The following values of band gaps were calculated for 11 crystals that contain oxygen with HSE06, using Quantum ESPRESSO. The crystal structures had been relaxed beforehand with PBEsol. No calculation is involved in the mean atomic mass, which is determined by the formula.

```
crystal,mean atomic mass (u),band gap (eV)
SiO2 (I-42d),20,7.6
SiO2 (P6_222),20,7.4
ScAlSi2O7 (C2),22,6.7
Li2O (antifluorite),10,6.6
La2O3 (P-3m1),65,5.3
Y2Ti2O7 (Fd-3m),35,4.5
BaO2 (Cmcm),56,4.1
NaTaO3 (Cmcm),50,3.9
LiNbO3 (Amm2),30,3.8
BaO (rock salt),77,3.2
K2TaNbO6 (Fm-3m),45,3.2
```

Where the mean atomic mass is higher, the band gap is usually smaller. La2O3 and LiNbO3 run against this tendency: La2O3 has the higher mean atomic mass (65 u against 30 u), yet its band gap is larger (5.3 eV against 3.8 eV).

The tendency also fails for BaO2 relative to K2TaNbO6. With a higher mean atomic mass of 56 u compared with 45 u, BaO2 nevertheless shows a larger band gap, 4.1 eV against 3.2 eV. Crystals that contain silicon, 3 in number, average a band gap of 7.2 eV. The rest average 4.3 eV.